**Calculated mean nearest-neighbour distance and band gap for films that contain tellurium**

Computed values of the mean nearest-neighbour distance and band gap are given for 9 films that contain tellurium. We used LDA within GPAW 26.7.0.

| crystal | crystal structure | film | mean nearest-neighbour distance (Å) | band gap (eV) |
|---|---|---|---|---|
| CdHgTeS(11-20) | P3m1 | 6.5 Å | 2.519 | 1.35 |
| InCuTe2(110) | I-42d | 8.7 Å | 2.543 | 0.76 |
| GaAuTe2(11-20) | P3m1 | 6.6 Å | 2.623 | 0.36 |
| Hg2TeSe(11-20) | P3m1 | 8.8 Å | 2.624 | 0.76 |
| ZnHg4Te5(100) | Imm2 | 9.0 Å | 2.667 | 0.79 |
| GeTe(100) | – | 12 Å, Ge at the surface | 2.735 | 0.39 |
| Rb2PdTe2(100) | Immm | 4.0 Å | 2.807 | 0.00 |
| GeSnTe2(100) | – | 12 Å, Sn at the surface | 2.877 | 0.00 |
| GePbTe2(100) | – | 12 Å, Pb at the surface | 2.933 | 0.00 |

A larger band gap usually goes with a smaller mean nearest-neighbour distance in this set. Compare ZnHg4Te5(100) with GaAuTe2(11-20). The band gap is larger for ZnHg4Te5(100) (0.79 eV against 0.36 eV). The mean nearest-neighbour distance is larger for ZnHg4Te5(100) (2.667 Å against 2.623 Å). GePbTe2(100) has the largest mean nearest-neighbour distance in the table, at 2.933 Å. CdHgTeS(11-20) has the smallest, at 2.519 Å.